# Results for crystals of space group Amm2: Fermi velocity, density of states near the Fermi level and formation energy

Below are the Fermi velocity, density of states near the Fermi level and formation energy of 6 crystals of space group Amm2. All values come from rev-vdW-DF2 calculations run in CP2K.

| crystal | mean Fermi velocity (×10⁵ m/s) | DOS within 0.2 eV of the Fermi level (states/eV per atom) | formation energy (eV/atom) |
|---|---|---|---|
| Ca2GaSi | 4.2 | 0.32 | -0.54 |
| Ca2GaPb | 4.3 | 0.35 | -0.51 |
| HfTiGe2 | 4.3 | 0.44 | -0.46 |
| Ca2GaGe | 4.3 | 0.31 | -0.63 |
| Ca2GaSn | 4.3 | 0.33 | -0.60 |
| Ca2GaIn | 5.6 | 0.47 | -0.48 |

As a rule, the formation energy rises as the density of states near the Fermi level rises, although individual crystals deviate. One exception is Ca2GaSn compared with Ca2GaSi. Its density of states near the Fermi level of 0.33 states/eV per atom exceeds the 0.32 states/eV per atom of Ca2GaSi, while its formation energy of -0.60 eV/atom is lower than the -0.54 eV/atom of Ca2GaSi.